### Table of minimum direct gap and mean nearest-neighbour distance for crystals that contain copper

Below are minimum direct gap and mean nearest-neighbour distance of 10 crystals that contain copper. We calculated them with Quantum ESPRESSO at the LDA level. The mean atomic mass follows directly from each formula.

```
crystal    structure  minimum direct gap (eV)  mean nearest-neighbour distance (Å)  mean atomic mass (u)
CuSbI4          P2/m                      0.4                                 2.81                115.48
BaCuSF        P4/nmm                      1.4                                 2.47                 62.98
CuSbCl4         P2/m                      1.1                                 2.46                 54.52
CuBr     zinc blende                      0.4                                 2.38                 71.72
Cu2BrCl         P3m1                      0.5                                 2.27                 60.61
YCuO2       P6_3/mmc                      2.8                                 1.90                 46.11
Cu3AgO2         R-3m                      0.9                                 1.86                 55.08
GaCuO2          R-3m                      1.9                                 1.86                 41.32
AlCuO2      P6_3/mmc                      2.5                                 1.85                 30.63
Cu2O           Pn-3m                      0.7                                 1.81                 47.70
```

The mean nearest-neighbour distance ranges from 1.81 Å for Cu2O to 2.81 Å for CuSbI4. The mean atomic mass tends to follow the mean nearest-neighbour distance. Higher values of one mostly come with higher values of the other. Compare CuSbCl4 (mean nearest-neighbour distance 2.46 Å, mean atomic mass 54.52 u) with Cu2BrCl (mean nearest-neighbour distance 2.27 Å, mean atomic mass 60.61 u). Here the crystal with the larger mean nearest-neighbour distance has the lower mean atomic mass.